Table of mean nearest-neighbour distance and lattice parameter b for crystals of space group Immm that contain tellurium

The data cover 17 crystals of space group Immm that contain tellurium. Their mean nearest-neighbour distance and lattice parameter b were computed in VASP at the r2SCAN level.

| crystal | mean nearest-neighbour distance (Å) | b (Å) |
|---|---|---|
| HgPb2Te3 | 3.149 | 6.440 |
| Pb3TeSe2 | 3.099 | 6.321 |
| BiSbTe3 | 3.089 | 6.422 |
| GaIn2Te3 | 3.036 | 6.203 |
| Sn3TeSe2 | 3.024 | 6.157 |
| Ge2PbTe3 | 3.003 | 6.189 |
| Ge2SnTe3 | 2.999 | 6.116 |
| GaIn3Te3Se | 2.947 | 6.126 |
| InTe | 2.928 | 4.484 |
| GaIn2Te2Se | 2.923 | 6.109 |
| AlGaIn2Te3Se | 2.873 | 6.036 |
| Al2GaInTe3Se | 2.842 | 5.906 |
| PtGe2Te3 | 2.827 | 5.800 |
| Al3GaTe3Se | 2.783 | 5.793 |
| Sc2TeS2 | 2.640 | 5.100 |
| Ga4Te3S3 | 2.629 | 5.587 |
| Hf2TeN2 | 2.296 | 4.102 |

HgPb2Te3 has the largest lattice parameter b, with 6.440 Å. Hf2TeN2 has the smallest, with 4.102 Å. Crystals with a larger lattice parameter b mostly have a larger mean nearest-neighbour distance as well. This is a tendency, and exceptions occur. PtGe2Te3 and InTe go against this tendency. PtGe2Te3 has the larger lattice parameter b of the two (5.800 Å against 4.484 Å). Yet its mean nearest-neighbour distance is smaller (2.827 Å against 2.928 Å). Among the crystals, 3 contain lead. Their mean lattice parameter b is 6.317 Å, against 5.710 Å for the rest.